### Calculated basal-plane Drude plasma energy, c-axis product of resistivity and mean free path and density of states near the Fermi level for crystals of two elements

The table below lists the basal-plane Drude plasma energy, c-axis product of resistivity and mean free path and density of states near the Fermi level of 8 crystals of two elements, which I calculated with r2SCAN in the unnamed code. The geometries come from an earlier relaxation with PBEsol. The mean atomic mass column comes straight from the formula, not from the calculations.

| crystal | structure | mean atomic mass (u) | basal-plane Drude plasma energy (eV) | c-axis product of resistivity and mean free path (×10⁻¹⁶ Ω m²) | DOS within 0.2 eV of the Fermi level (states/eV per atom) |
|---|---|---|---|---|---|
| RbO2 | I4/mmm | 39 | 1.527 | 7.4 | 1.86 |
| YTe | WC type | 108 | 3.786 | 15.5 | 1.29 |
| NbAl | I4_1/amd | 60 | 3.825 | 8.2 | 0.50 |
| NiS | NiAs type | 45 | 3.976 | 7.1 | 0.60 |
| NbCu | I4_1/amd | 78 | 4.119 | 5.1 | 0.99 |
| PtTe | WC type | 161 | 4.120 | 6.6 | 0.57 |
| HfH2 | I4/mmm | 60 | 4.132 | 18.4 | 0.15 |
| In3Ag | P-6m2 | 113 | 8.901 | 9.1 | 0.37 |

On the whole, the basal-plane Drude plasma energy is lower where the density of states near the Fermi level is higher. One pair that does not fit is NbCu (density of states near the Fermi level 0.99 states/eV per atom, basal-plane Drude plasma energy 4.119 eV) and NbAl (density of states near the Fermi level 0.50 states/eV per atom, basal-plane Drude plasma energy 3.825 eV). The density of states near the Fermi level of NbCu is higher, and still its basal-plane Drude plasma energy is higher. Of all entries, In3Ag comes out with the highest basal-plane Drude plasma energy (8.901 eV). The lowest basal-plane Drude plasma energy is that of RbO2, at 1.527 eV.